## Calculated Poisson's ratio, transverse speed of sound, elastic constant C13 and volume per atom for crystals that contain selenium

The Poisson's ratio, transverse speed of sound, elastic constant C13 and volume per atom of 8 crystals that contain selenium were calculated with SevenNet-0, using SevenNet 0.13.0, and are collected in the table.

| crystal | structure | Poisson's ratio | transverse speed of sound (km/s) | C13 (GPa) | volume per atom (Å³) |
|---|---|---|---|---|---|
| SnPb3Te3Se | P4/mmm | 0.2764 | 1.7 | 10.8 | 33.544 |
| Mg6TeSe5 | P3m1 | 0.3260 | 2.3 | 28.1 | 28.107 |
| Cd8Te4Se3S | P3m1 | 0.3812 | 1.3 | 28.4 | 32.602 |
| Pb2TeSe | R-3m | 0.2869 | 1.6 | 33.6 | 32.758 |
| Sn3TeSe2 | P-3m1 | 0.2979 | 1.8 | 34.6 | 29.358 |
| Pb7Se3S4 | R-3m | 0.3005 | 1.7 | 37.5 | 28.369 |
| Ag2HgGeSe4 | I-42m | 0.4079 | 1.2 | 40.8 | 27.719 |
| Ta2SeC | P-6m2 | 0.3572 | 2.5 | 159.1 | 14.888 |

The lowest elastic constant C13 in the table is that of SnPb3Te3Se (10.8 GPa), and the highest elastic constant C13 is that of Ta2SeC (159.1 GPa). Across the table, elastic constant C13 and volume per atom tend to run in opposite directions: crystals with a higher elastic constant C13 mostly have a smaller volume per atom. Pb2TeSe and Mg6TeSe5 depart from this tendency. Pb2TeSe has the higher elastic constant C13 (33.6 GPa against 28.1 GPa), yet its volume per atom (32.758 Å³) is larger than that of Mg6TeSe5 (28.107 Å³). The mean elastic constant C13 is 27.1 GPa among the 5 crystals that contain tellurium and 79.1 GPa among the remainder. These calculations do not settle whether all the crystals considered can be made, and several exist only on paper.